**Calculated values of electron affinity, minimum direct gap and ionisation energy for a set of films that contain oxygen**

For this table we calculated the electron affinity, minimum direct gap and ionisation energy of 7 films that contain oxygen, using WC as implemented in GPAW 26.7.0. The geometries going into these calculations come from a prior relaxation with LDA.

```
crystal,crystal structure,film,electron affinity (eV),minimum direct gap (eV),ionisation energy (eV)
ZnO(100),P4_2/mnm,11.1 Å,4.667,1.006,5.67
CdSnO3(0001),–,"15 Å, Cd at the surface",4.889,1.518,6.40
ZnCd2Sn3O9(0001),–,"15 Å, Zn at the surface",5.537,1.586,7.08
SrCd2Sn3O9(0001),–,"15 Å, Sr at the surface",1.525,1.678,3.20
MgCd2Sn3O9(0001),–,"15 Å, Mg at the surface",4.540,1.691,6.19
Mg2ZnO3(10-10),P-3m1,5.1 Å,3.745,1.994,5.74
Sc2TiSiO7(010),Cm,4.3 Å,2.118,3.246,5.30
```

Crystals with a larger electron affinity tend to have a higher ionisation energy as well, though not in every case. An example that goes the other way: the electron affinity of ZnO(100) (4.667 eV) is larger than that of MgCd2Sn3O9(0001) (4.540 eV), and still ZnO(100) has a lower ionisation energy, 5.67 eV compared with 6.19 eV. The highest ionisation energy in this set belongs to ZnCd2Sn3O9(0001) (7.08 eV). The lowest belongs to SrCd2Sn3O9(0001) (3.20 eV).